# Table of density of states near the Fermi level, formation energy, band gap and volume per atom for crystals that contain strontium

Below are the density of states near the Fermi level, formation energy, band gap and volume per atom for 7 crystals that contain strontium. All values were calculated with r2SCAN using the unnamed plane-wave code.

| crystal | structure | DOS within 0.2 eV of the Fermi level (states/eV per atom) | formation energy (eV/atom) | band gap (eV) | volume per atom (Å³) |
|---|---|---|---|---|---|
| Sr2MgReS6 | Fm-3m | 0.62 | -1.1954 | 0.000 | 22.1 |
| KSrZr2O6 | P4/mmm | 0.55 | -3.1027 | 0.000 | 14.4 |
| SrNbAl2O6 | I-42m | 0.37 | -2.9092 | 0.000 | 10.0 |
| SrSi2Sn2 | P-3m1 | 0.23 | -0.1103 | 0.000 | 27.0 |
| SrAl4 | I4/mmm | 0.23 | -0.2661 | 0.000 | 22.2 |
| Sr2MgReSe6 | Fm-3m | 0.76 | -0.9526 | 0.000 | 25.6 |
| SrMg2InGe | I4mm | 0.24 | -0.4714 | 0.000 | 25.5 |

For the volume per atom, the extremes are SrSi2Sn2 at 27.0 Å³ and SrNbAl2O6 at 10.0 Å³. In most cases, a crystal with a higher formation energy also has a larger volume per atom.

Compare SrAl4 with Sr2MgReSe6. The formation energy of SrAl4 is higher (-0.2661 eV/atom against -0.9526 eV/atom), while its volume per atom is smaller (22.2 Å³ against 25.6 Å³). For the 3 crystals that contain magnesium, the volume per atom averages 24.4 Å³. The other crystals average 18.4 Å³.